The 7 crystals that contain bismuth in the table were treated with PBEsol in GPAW, and their band gap and minimum optical phonon frequency are given as calculated.

```
crystal,band gap (eV),min. optical phonon at Γ (cm⁻¹)
In4GeBi2Te (I-42m),0.0,27
CuHg2Bi (Heusler),0.0,-43
YPbBi2 (P4/mmm),0.0,51
KMgBi (P4/nmm),0.5,55
RbBiTe2 (R-3m),1.0,55
Cs2CuBiF6 (Fm-3m),1.1,67
Li2LuBiS4 (C2/m),1.9,60
```

Ordered by minimum optical phonon frequency, the crystals fall roughly into the same order of band gap. Cs2CuBiF6 is an exception: its minimum optical phonon frequency is higher than that of Li2LuBiS4 (67 cm⁻¹ against 60 cm⁻¹), yet its band gap is smaller (1.1 eV against 1.9 eV). Imaginary phonon frequencies are given in the table as negative values. Each one indicates an instability of the structure in its present form.